**Calculated minimum direct gaps of crystals that contain germanium**

The table below lists the minimum direct gaps of 10 crystals that contain germanium, as calculated with r2SCAN in VASP. The geometries were taken from an earlier relaxation with PBE. The mean atomic mass is included for reference. It is determined by the formula, not by the calculations.

| crystal | structure | minimum direct gap (eV) | mean atomic mass (u) |
|---|---|---|---|
| Si3Ge5 | P3m1 | 0.5 | 55.93 |
| SiGeSn2O8 | C2/m | 1.8 | 38.84 |
| HfGeO4 | Cmmm | 2.1 | 52.52 |
| Ge3N4 | Fd-3m | 2.3 | 39.13 |
| SiGe5N8 | R-3m | 2.6 | 35.95 |
| GeCO4 | C2 | 3.2 | 24.77 |
| SiGeO4 | P2_1/c | 3.4 | 27.45 |
| Ge2CO6 | C222 | 3.8 | 28.14 |
| Si2GeN4 | P2_1/m | 4.1 | 26.40 |
| SiGeO4 | P6_3 | 4.9 | 27.45 |

The minimum direct gap tends to decrease as the mean atomic mass increases. Crystals whose mean atomic mass is higher mostly show a smaller minimum direct gap. The tendency is not followed by SiGeO4 (P6_3) and GeCO4. Here SiGeO4 (P6_3) has the higher mean atomic mass, 27.45 u compared with 24.77 u, while its minimum direct gap of 4.9 eV is larger than the value of 3.2 eV for GeCO4. The minimum direct gap ranges from 0.5 eV for Si3Ge5 to 4.9 eV for SiGeO4 (P6_3).